# Calculated change in volume per atom and substitution energy of nitrogen-doped crystals

The table lists the change in volume per atom and substitution energy of 14 nitrogen-doped crystals. All values were calculated with SevenNet-l3i5 in SevenNet.

```json
[
  {"crystal": "SiGeO4", "crystal structure": "C222_1", "defect": "N-doped, cell of 24 atoms", "change in volume (%)": 0.4, "substitution energy (eV)": 4.99},
  {"crystal": "BaSrTi2O6", "crystal structure": "I4mm", "defect": "N-doped, cell of 40 atoms", "change in volume (%)": -0.3, "substitution energy (eV)": 4.87},
  {"crystal": "MgO", "crystal structure": "rock salt", "defect": "N-doped, cell of 32 atoms", "change in volume (%)": 0.9, "substitution energy (eV)": 5.51},
  {"crystal": "C", "crystal structure": "diamond", "defect": "N-doped, cell of 54 atoms", "change in volume (%)": -0.1, "substitution energy (eV)": 0.70},
  {"crystal": "La2Zr2O7", "crystal structure": "Fd-3m", "defect": "N-doped, cell of 44 atoms", "change in volume (%)": 0.4, "substitution energy (eV)": 5.14},
  {"crystal": "ThO2", "crystal structure": "I4/mmm", "defect": "N-doped, −2% biaxial strain in the (001) plane, cell of 24 atoms", "change in volume (%)": 0.4, "substitution energy (eV)": 5.42},
  {"crystal": "LiTiO2", "crystal structure": "P4/mmm", "defect": "N-doped, cell of 32 atoms", "change in volume (%)": 0.2, "substitution energy (eV)": 2.90},
  {"crystal": "Cu2O", "crystal structure": "Pn-3m", "defect": "N-doped, cell of 24 atoms", "change in volume (%)": 0.1, "substitution energy (eV)": 2.75},
  {"crystal": "HfO2", "crystal structure": "P2_1/c", "defect": "N-doped, cell of 24 atoms", "change in volume (%)": 0.6, "substitution energy (eV)": 5.35},
  {"crystal": "LiTaO3", "crystal structure": "Cmcm", "defect": "N-doped, cell of 30 atoms", "change in volume (%)": -0.1, "substitution energy (eV)": 5.05},
  {"crystal": "Zr4Pd2O", "crystal structure": "Fd-3m", "defect": "N-doped, cell of 28 atoms", "change in volume (%)": -0.1, "substitution energy (eV)": 1.69},
  {"crystal": "SrCu2S2", "crystal structure": "I4/mmm", "defect": "N-doped, cell of 25 atoms", "change in volume (%)": -1.4, "substitution energy (eV)": 2.57},
  {"crystal": "GeSn3O8", "crystal structure": "Immm", "defect": "N-doped, cell of 24 atoms", "change in volume (%)": 0.8, "substitution energy (eV)": 4.59},
  {"crystal": "NbRuO4", "crystal structure": "Cmmm", "defect": "N-doped, cell of 24 atoms", "change in volume (%)": 0.1, "substitution energy (eV)": 2.88}
]
```

- The largest change in volume per atom in the table belongs to N-doped MgO (0.9 %). The smallest change in volume per atom belongs to N-doped SrCu2S2 (-1.4 %).
- Change in volume per atom and substitution energy mostly rise together. A larger change in volume per atom usually comes with a higher substitution energy.
- N-doped LiTiO2 and N-doped LiTaO3 go against this trend. The change in volume per atom of N-doped LiTiO2 is larger (0.2 % against -0.1 %). Yet its substitution energy is lower: 2.90 eV against 5.05 eV.

Only neutral defects are considered. The pure elements serve as the reservoirs for exchanged atoms.